The volume per atom, minimum direct gap and density given here for 13 crystals of space group Immm were calculated, with PBE as the method and GPAW as the code. The column with the mean atomic mass needs no calculation, since the formula fixes it.

```json
[
  {"crystal": "Li2PdO2", "mean atomic mass (u)": 30.46, "volume per atom (Å³)": 10.86, "minimum direct gap (eV)": 1.65, "density (g/cm³)": 4.66},
  {"crystal": "Zr2TiO6", "mean atomic mass (u)": 36.26, "volume per atom (Å³)": 10.54, "minimum direct gap (eV)": 1.79, "density (g/cm³)": 5.71},
  {"crystal": "Na3Ag2F5", "mean atomic mass (u)": 37.97, "volume per atom (Å³)": 14.31, "minimum direct gap (eV)": 1.39, "density (g/cm³)": 4.41},
  {"crystal": "Sr2NiTeO6", "mean atomic mass (u)": 45.75, "volume per atom (Å³)": 14.91, "minimum direct gap (eV)": 1.00, "density (g/cm³)": 5.09},
  {"crystal": "ZrSiGe2O8", "mean atomic mass (u)": 32.71, "volume per atom (Å³)": 10.24, "minimum direct gap (eV)": 2.03, "density (g/cm³)": 5.31},
  {"crystal": "Sc4InN5", "mean atomic mass (u)": 36.47, "volume per atom (Å³)": 11.75, "minimum direct gap (eV)": 0.84, "density (g/cm³)": 5.15},
  {"crystal": "Pb3TeSe2", "mean atomic mass (u)": 151.19, "volume per atom (Å³)": 31.68, "minimum direct gap (eV)": 0.40, "density (g/cm³)": 7.93},
  {"crystal": "SiGeSn2O8", "mean atomic mass (u)": 38.84, "volume per atom (Å³)": 10.65, "minimum direct gap (eV)": 1.21, "density (g/cm³)": 6.05},
  {"crystal": "SrCa2F6", "mean atomic mass (u)": 31.31, "volume per atom (Å³)": 14.90, "minimum direct gap (eV)": 7.07, "density (g/cm³)": 3.49},
  {"crystal": "BaCa2F6", "mean atomic mass (u)": 36.83, "volume per atom (Å³)": 16.10, "minimum direct gap (eV)": 6.81, "density (g/cm³)": 3.80},
  {"crystal": "TiGe3O8", "mean atomic mass (u)": 32.81, "volume per atom (Å³)": 10.03, "minimum direct gap (eV)": 1.61, "density (g/cm³)": 5.43},
  {"crystal": "Pb3Se2S", "mean atomic mass (u)": 135.27, "volume per atom (Å³)": 28.94, "minimum direct gap (eV)": 0.38, "density (g/cm³)": 7.76},
  {"crystal": "Ge3SnO8", "mean atomic mass (u)": 38.72, "volume per atom (Å³)": 10.46, "minimum direct gap (eV)": 0.85, "density (g/cm³)": 6.15}
]
```

The largest minimum direct gap belongs to SrCa2F6, at 7.07 eV. The smallest belongs to Pb3Se2S, at 0.38 eV. In most cases, the crystal with the higher mean atomic mass has the smaller minimum direct gap. Against the tendency, the minimum direct gap of SiGeSn2O8 is larger than that of Sc4InN5 (1.21 eV against 0.84 eV), even though SiGeSn2O8 has the higher mean atomic mass (38.84 u against 36.47 u). The mean atomic mass barely separates Zr2TiO6 and BaCa2F6, at 36.26 u and 36.83 u. The minimum direct gap does: 1.79 eV against 6.81 eV. For the 3 entries that contain fluorine, the minimum direct gap averages 5.09 eV. The remaining entries average 1.18 eV.

Calculations of this kind do not show whether all of these crystals can be made, and some of them exist only on paper.